### Computed density of states near the Fermi level and work function across films with (10-10) faces

The table lists density of states near the Fermi level and work function for 13 films with (10-10) faces. All values were obtained from PBEsol calculations in VASP. Before the present calculations, each structure was relaxed with PBE.

| crystal | crystal structure | film | DOS within 0.2 eV of the Fermi level (states/eV per atom) | work function (eV) |
|---|---|---|---|---|
| SiC(10-10) | NiAs type | 7.5 Å | 0.428 | 6.09 |
| PtSn3Te8(10-10) | P-3m1 | 7.4 Å | 0.383 | 4.85 |
| Fe2Ni(10-10) | P-3m1 | 7.0 Å | 0.944 | 4.80 |
| TaW2(10-10) | CdI2 type | 11.8 Å | 0.676 | 4.26 |
| TiTaN2(10-10) | P-3m1 | 5.1 Å | 0.690 | 4.23 |
| Ti(10-10) | hcp | 5.1 Å | 2.124 | 4.04 |
| Ti2NbCN2(10-10) | P-3m1 | 5.3 Å | 0.793 | 3.96 |
| HfN(10-10) | NiAs type | 10.9 Å | 0.388 | 3.80 |
| Ta2C(10-10) | CdI2 type | 13.5 Å | 0.656 | 3.71 |
| NbN(10-10) | NiAs type | 5.2 Å | 0.803 | 3.59 |
| LiAg(10-10) | NiAs type | 5.1 Å | 0.331 | 3.45 |
| Nb2C(10-10) | CdI2 type | 13.6 Å | 0.661 | 3.30 |
| K(10-10) | P6_3/mmc | 16.3 Å | 0.813 | 2.42 |

Across the set, work function spans 2.42 eV (K(10-10)) to 6.09 eV (SiC(10-10)). Across these crystals, density of states near the Fermi level does not follow work function in any evident way.